## Crystals that contain aluminium compared by formation energy, density and mean nearest-neighbour distance

Using MACE-MPA-0 in MACE 0.3.16, formation energy, density and mean nearest-neighbour distance were calculated for 17 crystals that contain aluminium, and the table gives the results. The mean atomic mass needs no calculation of the crystal, since the formula fixes it.

```
crystal     structure  formation energy (eV/atom)  density (g/cm³)  mean atomic mass (u)  mean nearest-neighbour distance (Å)
AlGa2Sb3           Cm                     -0.1704             4.94                  88.6                                2.682
Al2BiAs           R3m                     -0.1329             5.04                  84.5                                2.558
Al3Cu3Pt2       P-6m2                     -0.4852             9.16                  82.7                                2.494
CsAlTeS          Pmm2                     -0.8295             3.62                  79.9                                2.668
Ta2AlN3           P-6                     -0.8541            11.09                  71.8                                2.073
Al4NiCu2Pt     P4/mmm                     -0.5010             7.70                  61.1                                2.560
ScZnAlPd        F-43m                     -0.6623             6.20                  60.9                                2.767
Al3NiRu2        P-3m1                     -0.6922             7.23                  57.0                                2.545
Al3Cu2Rh         Fmm2                     -0.3096             6.12                  51.8                                2.445
Zr3HfAl12        Amm2                     -0.4536             4.71                  48.5                                2.819
LiAlPI         P6_3mc                     -0.2222             2.96                  47.9                                2.456
Al3InAsP3        Amm2                     -0.4731             3.33                  45.5                                2.424
AlGa2P3            Cc                     -0.4894             3.42                  43.2                                2.383
NbAlC2           R-3m                     -0.0175             5.55                  36.0                                2.194
LaSc2AlO6         R32                     -3.3308             4.59                  35.2                                1.969
BaAl2B2O7         R32                     -3.0036             2.94                  27.1                                1.574
KAlH4           I-4m2                     -0.2165             1.24                  11.7                                1.830
```

On the whole, the crystals with a larger mean nearest-neighbour distance are also those with a higher mean atomic mass, with some exceptions. Zr3HfAl12 runs against this: its mean nearest-neighbour distance is larger than that of Al3Cu3Pt2 (2.819 Å against 2.494 Å), yet its mean atomic mass, 48.5 u, is lower than the 82.7 u of Al3Cu3Pt2. LiAlPI and Ta2AlN3 also go against the tendency. The mean nearest-neighbour distance of LiAlPI is larger, 2.456 Å compared with 2.073 Å, but the mean atomic mass of LiAlPI is lower, 47.9 u compared with 71.8 u. Of the crystals in the table, Zr3HfAl12 has the largest mean nearest-neighbour distance, 2.819 Å, and BaAl2B2O7 the smallest mean nearest-neighbour distance, 1.574 Å. With a mean nearest-neighbour distance of 2.494 Å and 2.456 Å, Al3Cu3Pt2 and LiAlPI are close, but their mean atomic mass differs clearly, 82.7 u against 47.9 u.